# Worked example: maximum shift of a host atom and defect formation energy of point defects in crystals that contain gallium

The table below lists the calculated maximum shift of a host atom and defect formation energy of 11 point defects in crystals that contain gallium, obtained with PET-OMAD-S+D3(BJ) in UPET 0.3.1.

| crystal | crystal structure | defect | max. shift of a host atom (Å) | defect formation energy (eV) |
|---|---|---|---|---|
| GaIn2N3 | Pm | Ga interstitial, cell of 25 atoms | 2.02 | 4.84 |
| GaSb | wurtzite | H interstitial, cell of 37 atoms | 0.92 | 1.08 |
| Al3Ga2Sb5 | R3m | Sb vacancy (site 2 of 5), cell of 29 atoms | 0.75 | 3.10 |
| GaCuSe2 | I-42d | Se vacancy, cell of 31 atoms | 0.62 | 2.63 |
| GaSe | R3m | Se vacancy (site 1 of 2), −1.5% biaxial strain in the (0001) plane, cell of 27 atoms | 0.43 | 2.67 |
| YSc4GaN6 | P2/m | N vacancy (site 4 of 4), cell of 23 atoms | 0.15 | 4.43 |
| AlGaInP3 | Imm2 | Al interstitial, cell of 31 atoms | 0.13 | 2.15 |
| Ga4Te3S | P3m1 | S-on-Te antisite (site 3 of 3), −2% biaxial strain in the (0001) plane, cell of 32 atoms | 0.11 | −0.85 |
| AlGa2AsP2 | Cm | P-on-As antisite, cell of 36 atoms | 0.07 | −0.23 |
| Ga3AlAs4 | P3m1 | Al-on-Ga antisite (site 1 of 3), cell of 32 atoms | 0.00 | −0.17 |
| AlGa2As3 | Cm | Ga-on-Al antisite (site 1 of 2), cell of 24 atoms | 0.00 | 0.18 |

As a rule, though not without exceptions, a higher defect formation energy goes together with a larger maximum shift of a host atom in this table. Against the tendency, the N vacancy in YSc4GaN6 combines a higher defect formation energy than the H interstitial in GaSb (4.43 eV against 1.08 eV) with a maximum shift of a host atom that is smaller (0.15 Å against 0.92 Å). Turning to the Ga-on-Al antisite in AlGa2As3 and the S-on-Te antisite in Ga4Te3S, we meet another exception. The defect formation energy is higher for the Ga-on-Al antisite in AlGa2As3 (0.18 eV) than for the S-on-Te antisite in Ga4Te3S (−0.85 eV), yet the maximum shift of a host atom of the Ga-on-Al antisite in AlGa2As3 is smaller, at 0.00 Å compared with 0.11 Å for the S-on-Te antisite in Ga4Te3S. The 3 crystals that contain arsenic have a mean maximum shift of a host atom of 0.02 Å. The others average 0.64 Å.

Here the defects carry no charge, and the energies assume atoms are exchanged with the pure elements.